The table lists maximum atomic spin moment and maximum gap near the Fermi level for 7 point defects in crystals that contain silicon. All values were calculated with revPBE in SIESTA. These calculations start from structures already relaxed with PBE.

```
crystal,crystal structure,defect,max. spin moment of an atom (μB),max. gap near the Fermi level (eV)
LuYSi2O7,C2,7.14% N,0.653,3.486
ZrHfSi2O8,I-4m2,"Si vacancy (site 1 of 2), cell of 35 atoms",0.802,3.616
Si3Ge3N8,P-6,"C-doped, cell of 42 atoms",0.732,2.042
HfSi2SnO8,I-4m2,"Sn vacancy, cell of 47 atoms",0.360,2.423
Si3N4,P6_3/m,"N interstitial, cell of 29 atoms",0.379,1.914
SiO2,C2,"B-doped, cell of 24 atoms",0.375,5.852
Y2Si2O7,C2/m,"Si vacancy, cell of 32 atoms",0.997,4.001
```

B-doped SiO2 has the largest maximum gap near the Fermi level in the table, at 5.852 eV. The N interstitial in Si3N4 has the smallest, at 1.914 eV. Between the maximum atomic spin moment and the maximum gap near the Fermi level, this table shows no clear connection. The maximum atomic spin moment hardly separates the N interstitial in Si3N4 (0.379 μB) from B-doped SiO2 (0.375 μB). The maximum gap near the Fermi level does, at 1.914 eV and 5.852 eV.